## Crystals that contain rhenium: mean nearest-neighbour distance and Fermi velocity

Here are 8 crystals that contain rhenium. Their mean nearest-neighbour distance and Fermi velocity were calculated with PBE in Quantum ESPRESSO 7.5.

| crystal | mean nearest-neighbour distance (Å) | mean Fermi velocity (×10⁵ m/s) |
|---|---|---|
| NbRe (Cmmm) | 2.76 | 6.904 |
| Ta2RuRe (Heusler) | 2.76 | 4.481 |
| AgRe (Cmmm) | 2.71 | 5.701 |
| RhRe (P4/mmm) | 2.69 | 5.045 |
| RuRe (P-3m1) | 2.67 | 5.472 |
| ZnRe (CsCl type) | 2.63 | 5.565 |
| FeNiPtRe (Pmmm) | 2.59 | 2.577 |
| ReO3 (ReO3 type) | 1.89 | 8.486 |

In this set, the Fermi velocity shows no clear trend with the mean nearest-neighbour distance.